Calculated mean nearest-neighbour distance and band gap of films with (11-20) faces

Listed below are the mean nearest-neighbour distance and band gap of 8 films with (11-20) faces. All values were calculated with PBE in the unnamed code.

```
crystal          crystal structure    film  mean nearest-neighbour distance (Å)  band gap (eV)
GeC(11-20)                    R-3m  13.0 Å                               1.7495           0.00
YAlO3(11-20)                  R-3c   8.0 Å                               1.9454           3.88
GaInN2(11-20)                  R3m  10.2 Å                               1.9805           0.63
RuBiO3(11-20)                  R3c   8.7 Å                               2.0567           0.00
NiPtSi(11-20)                 P3m1   7.8 Å                               2.3138           0.00
Cu3AgPt(11-20)                 R3m   5.5 Å                               2.5173           0.00
Cs2O(11-20)                   R-3m   8.5 Å                               2.6640           0.62
CdSnTeSe(11-20)                R3m   8.7 Å                               2.7175           0.76
```

For these crystals, band gap and mean nearest-neighbour distance are not clearly related.